### Change in volume per atom, distance to the site's neighbours and substitution energy of point defects in crystals that contain sulfur

Here are 13 point defects in crystals that contain sulfur with their change in volume per atom, distance to the site's neighbours and substitution energy. Every value comes from an r2SCAN calculation in the unnamed plane-wave code.

```json
[
  {"crystal": "Cu3SbS4", "crystal structure": "I-42m", "defect": "Ti-doped, cell of 32 atoms", "change in volume (%)": -1.55, "mean distance to neighbours (Å)": 2.304, "substitution energy (eV)": -3.604},
  {"crystal": "Hg2SeS", "crystal structure": "P3m1", "defect": "Al-doped, cell of 32 atoms", "change in volume (%)": -0.69, "mean distance to neighbours (Å)": 2.400, "substitution energy (eV)": -1.596},
  {"crystal": "Zn3Cd2Se4S", "crystal structure": "R3m", "defect": "Mg-doped, cell of 40 atoms", "change in volume (%)": -0.53, "mean distance to neighbours (Å)": 2.483, "substitution energy (eV)": -1.603},
  {"crystal": "BeAg2SnS4", "crystal structure": "I-4", "defect": "In-doped, cell of 32 atoms", "change in volume (%)": -0.14, "mean distance to neighbours (Å)": 2.464, "substitution energy (eV)": 0.169},
  {"crystal": "CuAsS", "crystal structure": "Pnma", "defect": "P-doped, cell of 24 atoms", "change in volume (%)": -0.06, "mean distance to neighbours (Å)": 2.244, "substitution energy (eV)": 0.747},
  {"crystal": "TiSnS4", "crystal structure": "Imma", "defect": "In-doped, cell of 36 atoms", "change in volume (%)": 0.17, "mean distance to neighbours (Å)": 2.628, "substitution energy (eV)": 0.204},
  {"crystal": "OsS2", "crystal structure": "Pa-3", "defect": "Cl-doped, cell of 48 atoms", "change in volume (%)": 0.45, "mean distance to neighbours (Å)": 2.449, "substitution energy (eV)": 1.291},
  {"crystal": "CdCu2SiS4", "crystal structure": "Pmn2_1", "defect": "Se-doped, cell of 32 atoms", "change in volume (%)": 1.07, "mean distance to neighbours (Å)": 2.445, "substitution energy (eV)": 0.421},
  {"crystal": "Mg2Zn2SiGeS8", "crystal structure": "C2/m", "defect": "In-doped, cell of 28 atoms", "change in volume (%)": 2.27, "mean distance to neighbours (Å)": 2.586, "substitution energy (eV)": -0.214},
  {"crystal": "ZnS", "crystal structure": "P6_3mc", "defect": "Zr-doped, cell of 32 atoms", "change in volume (%)": 2.46, "mean distance to neighbours (Å)": 2.512, "substitution energy (eV)": 1.102},
  {"crystal": "Mg3TeS2", "crystal structure": "P3m1", "defect": "Sb-doped, cell of 24 atoms", "change in volume (%)": 2.53, "mean distance to neighbours (Å)": 2.998, "substitution energy (eV)": 3.877},
  {"crystal": "Y2CS", "crystal structure": "R-3m", "defect": "Si-doped, cell of 28 atoms", "change in volume (%)": 3.36, "mean distance to neighbours (Å)": 2.738, "substitution energy (eV)": 0.816},
  {"crystal": "Nb3S4", "crystal structure": "P6_3/m", "defect": "Sb-doped, cell of 28 atoms", "change in volume (%)": 4.63, "mean distance to neighbours (Å)": 2.852, "substitution energy (eV)": 4.288}
]
```

As the change in volume per atom goes up, the distance to the site's neighbours mostly goes up with it. Se-doped CdCu2SiS4 breaks this: its change in volume per atom is larger than that of Mg-doped Zn3Cd2Se4S, 1.07 % against -0.53 %, yet its distance to the site's neighbours is smaller, 2.445 Å against 2.483 Å. The mean distance to the site's neighbours is 2.331 Å for the 3 crystals that contain copper and 2.611 Å for all the others. Sb-doped Mg3TeS2 has the largest distance to the site's neighbours in the table, 2.998 Å, while P-doped CuAsS has the smallest, 2.244 Å.